We calculated density and mean nearest-neighbour distance for 17 crystals of space group P-6m2. The runs used r2SCAN in VASP. Results are in the table. The calculations do not give the mean atomic mass. The formula fixes it.

<table>
<tr><th>crystal</th><th>density (g/cm³)</th><th>mean nearest-neighbour distance (Å)</th><th>mean atomic mass (u)</th></tr>
<tr><td>AgAu2Sn3</td><td>10.32</td><td>2.8254</td><td>142.99</td></tr>
<tr><td>TiCo6Mo</td><td>9.27</td><td>2.4418</td><td>62.18</td></tr>
<tr><td>InAgBi2</td><td>9.26</td><td>2.9941</td><td>160.16</td></tr>
<tr><td>InNi2Cu</td><td>8.15</td><td>2.4814</td><td>73.94</td></tr>
<tr><td>Zn7Ag</td><td>8.11</td><td>2.7095</td><td>70.69</td></tr>
<tr><td>InNiSn2</td><td>7.61</td><td>2.6763</td><td>102.73</td></tr>
<tr><td>MgMn6Ge3Sn3</td><td>7.17</td><td>2.6498</td><td>71.38</td></tr>
<tr><td>ScTlCu2O4</td><td>6.54</td><td>1.9189</td><td>55.05</td></tr>
<tr><td>LaSb2As3</td><td>6.35</td><td>2.9456</td><td>101.20</td></tr>
<tr><td>Pb6SeS5</td><td>6.23</td><td>2.9170</td><td>123.54</td></tr>
<tr><td>K3Ag3Bi2</td><td>5.62</td><td>3.0817</td><td>107.36</td></tr>
<tr><td>Zn3BiAs2P</td><td>5.23</td><td>2.4689</td><td>83.71</td></tr>
<tr><td>Ti6AlSn</td><td>5.21</td><td>2.8810</td><td>54.11</td></tr>
<tr><td>Ca2Cu2AsP</td><td>4.52</td><td>2.5960</td><td>52.19</td></tr>
<tr><td>Al6CuRh</td><td>4.49</td><td>2.4819</td><td>41.04</td></tr>
<tr><td>Sc2ZrS2N2</td><td>3.81</td><td>2.3599</td><td>39.04</td></tr>
<tr><td>Li2CdSi</td><td>3.52</td><td>2.4598</td><td>38.59</td></tr>
</table>

The density of AgAu2Sn3 is the highest in the set (10.32 g/cm³). The density of Li2CdSi is the lowest (3.52 g/cm³). In most cases, a higher density goes with a higher mean atomic mass. An exception: TiCo6Mo has a higher density than Pb6SeS5 (9.27 g/cm³, 6.23 g/cm³), but a lower mean atomic mass (62.18 u, 123.54 u). Pb6SeS5 is less dense than TiCo6Mo although its atoms are heavier. The reason is volume: 32.927 Å³ per atom for Pb6SeS5, against 11.142 Å³ for TiCo6Mo. Density is mean atomic mass over volume per atom. Mean density: 8.33 g/cm³ for the 4 crystals that contain silver, 6.01 g/cm³ for the rest. TiCo6Mo (9.27 g/cm³) and InAgBi2 (9.26 g/cm³) are close in density. Their mean atomic mass values, 62.18 u and 160.16 u, are well apart.